### Calculated minimum direct gaps for crystals of three elements

We calculated minimum direct gaps for 6 crystals of three elements. The method was TPSS, and the program was Quantum ESPRESSO 7.5. The crystal structures were relaxed beforehand with r2SCAN. Unlike the other columns, the mean atomic mass follows from the formula and was not calculated.

| crystal | structure | mean atomic mass (u) | minimum direct gap (eV) |
|---|---|---|---|
| Cs2SiF6 | Fm-3m | 45 | 7.82 |
| KTaO3 | cubic perovskite | 54 | 2.95 |
| TaNbO5 | Pm | 51 | 2.59 |
| Cs2NiF6 | Fm-3m | 49 | 2.05 |
| KIrS2 | P-3m1 | 74 | 1.56 |
| TiMnO3 | R3c | 30 | 1.52 |

No clear pattern links the mean atomic mass to the minimum direct gap in this set. Cs2SiF6 has the largest minimum direct gap in the table, at 7.82 eV. TiMnO3 has the smallest, at 1.52 eV.